The table summarizes the gap between filled and empty levels and substitution energy computed for 13 point defects in crystals that contain potassium, using the r2SCAN method as implemented in GPAW.

| crystal | crystal structure | defect | gap between filled and empty levels (eV) | substitution energy (eV) |
|---|---|---|---|---|
| K2SiF6 | Fm-3m | Cs-doped, cell of 36 atoms | 8.46 | 0.2 |
| KMgF3 | cubic perovskite | Rb-doped, cell of 35 atoms | 8.29 | 0.2 |
| KNa4Cl5 | R-3m | Li-doped, cell of 30 atoms | 5.88 | 0.2 |
| K2ZrO3 | Pnma | Rb-doped, cell of 24 atoms | 4.34 | 0.1 |
| K3NaCr2O8 | P-3m1 | Rb-doped, cell of 28 atoms | 3.16 | 0.1 |
| KS | P-62m | Se-doped, cell of 36 atoms | 1.72 | 0.1 |
| KNbO3 | R3m | Ru-doped, cell of 35 atoms | 1.35 | 7.2 |
| KPt2S3 | R-3m | Se-doped, cell of 24 atoms | 1.34 | 0.2 |
| K2NbBiO6 | Fm-3m | W-doped, cell of 40 atoms | 0.00 | -6.4 |
| K4CdAs2 | R-3m | Ca-doped, cell of 28 atoms | 0.00 | 0.0 |
| K2NaGaAs2 | C2/c | Hg-doped, cell of 24 atoms | 0.00 | 1.5 |
| KGa3 | F222 | Pb-doped, cell of 24 atoms | 0.00 | 0.9 |
| KBr | CsCl type | Te-doped, cell of 32 atoms | 0.00 | 3.4 |

No clear relation between gap between filled and empty levels and substitution energy is apparent in this set. The defects considered are neutral, and the pure elements serve as reference for the exchanged atoms in their energies.